## Computed volume per atom and density, crystals that contain copper

For 10 crystals that contain copper, volume per atom and density were calculated with r2SCAN, using the unnamed code. The results are collected below. The mean atomic masses were not computed but derived from the formulas.

\begin{tabular}{lrrrr}
\hline
crystal & structure & mean atomic mass (u) & volume per atom (Å³) & density (g/cm³) \\
\hline
CuAg2Sn & P2\_1/m & 99.5 & 17.3 & 9.536 \\
LaCu5 & P6/mmm & 76.1 & 15.5 & 8.129 \\
Cu2Te & Cmcm & 84.9 & 20.7 & 6.812 \\
SrCuAgGe2 & I-4m2 & 80.9 & 20.0 & 6.707 \\
Cu2SnO4 & spinel & 44.3 & 11.3 & 6.506 \\
Cu3O4 & I4\_1/amd & 36.4 & 10.4 & 5.816 \\
Al6CuW & P4/mmm & 51.2 & 14.8 & 5.723 \\
Cu2S & Cmcm & 53.1 & 16.2 & 5.438 \\
Sc4AlCu3 & Im-3m & 49.7 & 17.7 & 4.665 \\
KCuH3 & I4/mcm & 21.1 & 11.7 & 3.007 \\
\hline
\end{tabular}

Crystals with larger volumes per atom mostly have higher mean atomic masses as well. Compare Sc4AlCu3 and LaCu5. With 17.7 Å³, the volume per atom of Sc4AlCu3 is larger than the 15.5 Å³ of LaCu5, yet its mean atomic mass, 49.7 u, is lower than 76.1 u. The volume per atom ranges from 10.4 Å³ for Cu3O4 to 20.7 Å³ for Cu2Te.